**Calculated values of band gaps: crystals that contain aluminium**

The following values of band gaps for 10 crystals that contain aluminium are calculated, not measured. The calculations used PBE+D3(BJ) as implemented in Quantum ESPRESSO 7.5. Mean atomic masses are taken from the chemical formula rather than from the calculations.

```
crystal      structure  mean atomic mass (u)  band gap (eV)
Al5InAs3N3        P3m1                    43            0.0
AlIn5N6          P-6m2                    57            0.0
AlGa         CsCl type                    48            0.0
AlInSbP            R3m                    74            0.2
AlGaTl2Se3S       P3m1                    97            0.3
AlB5As3N3           C2                    29            0.9
Al4Se3S            R3m                    47            1.2
Al3B5N8             Pm                    15            1.4
AlGa2N3          P-6m2                    35            1.6
Al3B5N8           Imm2                    15            1.7
```

Crystals with a higher mean atomic mass generally have a smaller band gap, though not without exception. AlGaTl2Se3S and Al5InAs3N3 run against this trend. The mean atomic mass of AlGaTl2Se3S is higher (97 u versus 43 u), while its band gap is larger (0.3 eV versus 0.0 eV).